### Longitudinal speed of sound, bulk modulus and volume per atom of crystals that contain indium

The table listed the longitudinal speed of sound, bulk modulus and volume per atom of 14 crystals that contain indium, calculated with MACE-MPA-0+D3(BJ) in MACE.

```
crystal             longitudinal speed of sound (km/s)  bulk modulus (GPa)  volume per atom (Å³)
AlInO3 (R32)                                       7.3               194.4                  10.7
Al4In2WO12 (P1)                                    6.6               181.4                  10.4
Al2GaInN4 (P-4m2)                                  7.6               178.8                  11.8
AlInO3 (R3c)                                       7.0               173.4                  10.3
ScInCu2O4 (P-31m)                                  5.7               131.7                  13.5
YInCO (P6_3mc)                                     5.6               115.5                  16.1
HfIn4Si2GeO14 (Cm)                                 5.5               111.9                  13.2
AlInS3 (R32)                                       5.8                92.8                  19.4
In4As2PN (I-4)                                     4.4                74.5                  23.8
AlInSe3 (R32)                                      4.2                70.4                  22.8
AlGaIn8As10 (Cm)                                   4.1                60.3                  27.5
Al2GaInSb4 (P-4m2)                                 4.1                54.8                  30.2
Al3In3Sb5As (Pmm2)                                 4.0                53.8                  30.5
AlGaIn2Sb3As (Pm)                                  3.9                52.0                  30.0
```

The crystals with the higher bulk modulus generally also had the higher longitudinal speed of sound. Compared with AlInS3, YInCO had a higher bulk modulus, 115.5 GPa against 92.8 GPa, but a lower longitudinal speed of sound, 5.6 km/s against 5.8 km/s, contrary to the tendency. Taken separately, the 3 crystals that contain antimony averaged 53.5 GPa in bulk modulus, while the others averaged 125.9 GPa.